### Comparing change in volume per atom, distance to the site's neighbours and gap between filled and empty levels across cerium-doped crystals

Here we look at 13 cerium-doped crystals. Their change in volume per atom, distance to the site's neighbours and gap between filled and empty levels were calculated with PBEsol, using VASP, and are given in the table.

| crystal | crystal structure | defect | change in volume (%) | mean distance to neighbours (Å) | gap between filled and empty levels (eV) |
|---|---|---|---|---|---|
| BaTiO3 | Amm2 | Ce-doped, cell of 30 atoms | -2.4 | 2.720 | 0.00 |
| La2Zr2O7 | Fd-3m | Ce-doped, cell of 44 atoms | -0.3 | 2.517 | 0.18 |
| Sc2AlGaO6 | R3 | Ce-doped, cell of 40 atoms | 2.3 | 2.338 | 0.17 |
| Al3GaO6 | R3 | Ce-doped, cell of 40 atoms | 4.3 | 2.317 | 0.00 |
| Sn3N4 | Fd-3m | Ce-doped, cell of 28 atoms | 2.3 | 2.309 | 0.23 |
| Al2O3 | R-3c | Ce-doped, cell of 40 atoms | 4.7 | 2.305 | 0.21 |
| In2O3 | R-3c | Ce-doped, cell of 30 atoms | 2.5 | 2.304 | 0.00 |
| Sc2AlInO6 | R3 | Ce-doped, cell of 40 atoms | 2.8 | 2.304 | 0.00 |
| Si5GeN8 | I-4 | Ce-doped, cell of 28 atoms | 6.0 | 2.195 | 1.15 |
| Si7Ge5N16 | P1 | Ce-doped, cell of 28 atoms | 3.7 | 2.170 | 1.50 |
| Si3N4 | P6_3/m | Ce-doped, cell of 28 atoms | 6.4 | 2.118 | 1.15 |
| Si2GeN4 | Pm | Ce-doped, cell of 28 atoms | 5.9 | 2.118 | 1.57 |
| SrTiO3 | cubic perovskite | Ce-doped, cell of 40 atoms | 5.2 | 2.116 | 1.80 |

The 4 crystals that contain silicon have a mean gap between filled and empty levels of 1.34 eV, compared with 0.29 eV for the others. Most of the time, the crystals whose distance to the site's neighbours is larger are the ones whose gap between filled and empty levels is smaller. One case that goes against this is Ce-doped La2Zr2O7 compared with Ce-doped In2O3. With a distance to the site's neighbours of 2.517 Å against 2.304 Å, Ce-doped La2Zr2O7 has the larger distance to the site's neighbours, but its gap between filled and empty levels of 0.18 eV is larger than the 0.00 eV of Ce-doped In2O3.